# Calculated density of states near the Fermi level, surface energy and work function of films with (100) faces

All entries in the table come from PBEsol calculations in Quantum ESPRESSO 7.5 and give the density of states near the Fermi level, surface energy and work function of 14 films with (100) faces.

| crystal | crystal structure | film | DOS within 0.2 eV of the Fermi level (states/eV per atom) | surface energy (J/m²) | work function (eV) |
|---|---|---|---|---|---|
| PdPtSi2(100) | Pmn2_1 | 8.8 Å | 0.38 | 1.69 | 4.933 |
| Cu3Sn(100) | Pmmn | 6.4 Å | 0.37 | 1.12 | 4.666 |
| RuMoGe2(100) | P2_1 | 14.7 Å | 0.74 | 2.28 | 4.635 |
| NiPdSi2(100) | P2_1 | 4.5 Å | 0.41 | 1.00 | 4.892 |
| Na2LiTe3(100) | Cmcm | 21.1 Å | 0.38 | 0.30 | 3.706 |
| CaMnSi(100) | P4/nmm | 3.9 Å | 0.90 | 1.34 | 2.781 |
| Cu5Pt(100) | C2/m | 5.2 Å | 0.43 | 1.86 | 4.643 |
| CuW(100) | P4/nmm | 4.8 Å | 0.77 | 2.88 | 3.990 |
| V2Al5(100) | P4/mbm | 9.0 Å | 0.94 | 2.10 | 4.252 |
| Hf4N3(100) | I4/mmm | 11.2 Å | 0.48 | 1.77 | 2.845 |
| InPd3(100) | I4/mmm | 8.2 Å | 0.57 | 1.63 | 4.743 |
| CoNiSi(100) | Pnma | 9.8 Å | 0.93 | 2.60 | 4.441 |
| TaNb(100) | Cmmm | 4.9 Å | 0.86 | 2.61 | 3.743 |
| NbMo(100) | Cmmm | 9.6 Å | 1.27 | 3.40 | 3.824 |

The surface energy is highest for NbMo(100), at 3.40 J/m², and lowest for Na2LiTe3(100), at 0.30 J/m². Crystals with a higher density of states near the Fermi level tend to have a higher surface energy as well.

CaMnSi(100) runs against this trend: its density of states near the Fermi level is higher than that of Cu5Pt(100) (0.90 states/eV per atom against 0.43 states/eV per atom), yet its surface energy is lower (1.34 J/m² against 1.86 J/m²). V2Al5(100) and CuW(100) likewise deviate from the trend. With 0.94 states/eV per atom, the density of states near the Fermi level of V2Al5(100) is higher than the 0.77 states/eV per atom of CuW(100), but the surface energy of V2Al5(100) is lower: 2.10 J/m² against 2.88 J/m².